Results for tantalum vacancies in crystals that contain carbon: defect formation energy and outward shift of the neighbours

Here you'll find 9 tantalum vacancies in crystals that contain carbon. For each, the defect formation energy and outward shift of the neighbours were calculated with MACE-MPA-0 in MACE 0.3.16.

```
crystal      crystal structure                                      defect  defect formation energy (eV)  mean outward shift of neighbours (Å)
Ta6CN2                   P-31m                Ta vacancy, cell of 26 atoms                          2.99                                  0.05
Ta4C3                      R3m  Ta vacancy (site 1 of 4), cell of 27 atoms                          3.24                                  0.05
Ti3Ta3Si2C4               P3m1  Ta vacancy (site 1 of 3), cell of 47 atoms                          3.53                                  0.01
Ta2WMoC4                  Amm2  Ta vacancy (site 1 of 2), cell of 23 atoms                          4.27                                  0.09
TaNb3C4                  P-6m2                Ta vacancy, cell of 31 atoms                          4.53                                  0.10
TaWC2                     Pmm2                Ta vacancy, cell of 31 atoms                          4.62                                  0.08
HfTaNbC3                  P3m1                Ta vacancy, cell of 23 atoms                          5.62                                  0.07
Hf2Ta3C5                  R-3m  Ta vacancy (site 1 of 2), cell of 29 atoms                          5.96                                  0.09
ZrTaC2                    R-3m                Ta vacancy, cell of 27 atoms                          6.16                                  0.11
```

There is a general tendency here: the defect formation energy is mostly higher where the outward shift of the neighbours is larger. The Ta vacancy in Ta2WMoC4 doesn't follow this tendency: its outward shift of the neighbours is larger than that of the Ta vacancy in HfTaNbC3 (0.09 Å against 0.07 Å), yet its defect formation energy is lower (4.27 eV against 5.62 eV). Among these, the Ta vacancy in ZrTaC2 has the largest outward shift of the neighbours (0.11 Å) and the Ta vacancy in Ti3Ta3Si2C4 has the smallest outward shift of the neighbours (0.01 Å).

All defects here are neutral. Their energies refer to atoms exchanged with the pure elements.